**Density and lattice parameter a of crystals of space group P31m that contain nitrogen**

For 12 crystals of space group P31m that contain nitrogen, the density and lattice parameter a given here were calculated with PET-OMat-S+D3(BJ), using UPET. The column giving the mean atomic mass follows from the formula and therefore carries no computational uncertainty. These results do not indicate whether every crystal listed can be prepared. Some of them have not been made and exist only in calculations.

```
crystal	mean atomic mass (u)	density (g/cm³)	a (Å)
AlB5N6	14	3.492	4.591
Sc5AlN6	28	3.648	6.284
Sc2Al3InN6	31	4.085	5.687
Mg3SiSn2N6	35	4.563	5.732
AlGa5N6	38	5.619	5.508
GaIn2B3P3N3	39	4.949	5.709
ZrTi2Zn3N6	39	5.803	5.443
Al2Ga9InN12	40	5.740	5.561
AlGa3In2N6	46	6.032	5.716
AlGa2In3N6	50	6.149	5.805
In5BN6	56	6.829	5.876
AlIn5N6	57	6.446	6.023
```

Of all entries, the density is highest for In5BN6 and lowest for AlB5N6, the values being 6.829 g/cm³ and 3.492 g/cm³ respectively. Crystals with a higher mean atomic mass tend, on the whole, to have a higher density as well. GaIn2B3P3N3 and AlGa5N6 illustrate that the relation is not strict: GaIn2B3P3N3 has the higher mean atomic mass of the two (39 u against 38 u), yet the lower density (4.949 g/cm³ against 5.619 g/cm³). GaIn2B3P3N3 has heavier atoms than AlGa5N6 and is nevertheless less dense. The explanation lies in the space they occupy, with a volume per atom of 13.049 Å³ compared with 11.320 Å³.